Crystals that contain phosphorus, calculated minimum direct gaps

The table lists the minimum direct gaps of 12 crystals that contain phosphorus, calculated with PBE in FLEUR MaX-R8.1. The geometries used here come from a relaxation with PBEsol. No calculation is needed for the mean atomic mass, which follows from the formula.

| crystal | mean atomic mass (u) | minimum direct gap (eV) |
|---|---|---|
| KMgP (P4/nmm) | 31 | 1.90 |
| Ca3PCl3 (Pm-3m) | 37 | 1.75 |
| Al2AsP (P-4m2) | 40 | 1.45 |
| Al2Ga2AsP3 (Pm) | 45 | 1.42 |
| AlInP2 (P-4m2) | 51 | 1.76 |
| Ga2AsP (P-4m2) | 61 | 1.12 |
| AlIn3P4 (P-4m2) | 62 | 1.17 |
| Al4Sb3P (P-4m2) | 63 | 0.81 |
| Ga3As2P (P3m1) | 65 | 0.83 |
| GaIn2P3 (P3m1) | 65 | 0.61 |
| Zn2PI (P3m1) | 72 | 0.86 |
| In3AsP2 (I-4m2) | 80 | 0.31 |

The minimum direct gap tends to be smaller where the mean atomic mass is higher. AlInP2 and Al2AsP go against this. AlInP2 has the higher mean atomic mass (51 u against 40 u), yet its minimum direct gap is larger: 1.76 eV against 1.45 eV. A further counterexample is Zn2PI compared with Al4Sb3P. Its mean atomic mass is higher (72 u against 63 u), and its minimum direct gap is nevertheless larger (0.86 eV against 0.81 eV). KMgP has the largest minimum direct gap in the table, 1.90 eV, and In3AsP2 the smallest, 0.31 eV.